## Table of ionisation energy and electron affinity for films that contain hydrogen

This table gives the ionisation energy and electron affinity of 7 films that contain hydrogen, as obtained from SCAN calculations carried out in VASP. Before these calculations, the structures were relaxed with a different method, PBEsol.

```
crystal          crystal structure                    film  ionisation energy (eV)  electron affinity (eV)
SrCaH4(010)                 Pmc2_1                  20.8 Å                   4.079                    0.79
CaH2(010)                     Pnma                   7.1 Å                   4.597                    1.03
Na2HCl(11-20)                    –  7 Å, Cl at the surface                   5.044                    1.14
Mg2OsH6(111)                 Fm-3m                  11.5 Å                   5.309                    1.60
Na4H2ICl(11-20)                  –   7 Å, I at the surface                   5.546                    1.66
Mg3H2Cl4(100)                    –  7 Å, Cl at the surface                   7.784                    2.73
Mg3H2I2Cl2(100)                  –   7 Å, I at the surface                   5.900                    3.03
```

Among the crystals in the table, Mg3H2I2Cl2(100) has the largest electron affinity (3.03 eV) and SrCaH4(010) has the smallest electron affinity (0.79 eV). Looking down the table, one sees that the electron affinity mostly follows the ionisation energy: crystals with a higher ionisation energy usually have a larger electron affinity.

Mg3H2Cl4(100) is an exception to this trend: its ionisation energy is higher than that of Mg3H2I2Cl2(100) (7.784 eV against 5.900 eV), yet its electron affinity is smaller (2.73 eV against 3.03 eV). The 3 crystals that contain magnesium have a mean electron affinity of 2.45 eV, compared with 1.16 eV for the remaining crystals.